Below are 10 crystals that contain tungsten with their formation energy and mean nearest-neighbour distance, as calculated using VASP 6.6.1 with PBE.

```
crystal	structure	formation energy (eV/atom)	mean nearest-neighbour distance (Å)
WMoO6	P4mm	-2.06	1.822
AlCuW2O8	P2	-2.04	1.890
HfNbW2O8	C2/m	-2.33	2.019
KLaMgWO6	F-43m	-2.62	2.120
Sr2MgWO6	Fm-3m	-2.76	2.126
TiNi4W	F-43m	-0.13	2.495
NaW2S4	P2/m	-0.61	2.506
WMoSi4	P4/mmm	-0.42	2.607
PdW3Si3Ge2	Fmm2	0.03	2.635
NbW6	Fmmm	-0.03	2.752
```

Formation energy and mean nearest-neighbour distance tend to rise together here, with some exceptions. Compare WMoO6 with Sr2MgWO6. The formation energy of WMoO6 is higher (−2.06 eV/atom against −2.76 eV/atom), yet its mean nearest-neighbour distance (1.822 Å) is smaller than that of Sr2MgWO6 (2.126 Å). Comparing AlCuW2O8 with KLaMgWO6 gives another exception. The formation energy is higher for AlCuW2O8 (−2.04 eV/atom, compared with −2.62 eV/atom for KLaMgWO6), yet the mean nearest-neighbour distance of AlCuW2O8 is smaller (1.890 Å, compared with 2.120 Å for KLaMgWO6). The highest formation energy in the table belongs to PdW3Si3Ge2 (0.03 eV/atom), the lowest to Sr2MgWO6 (−2.76 eV/atom).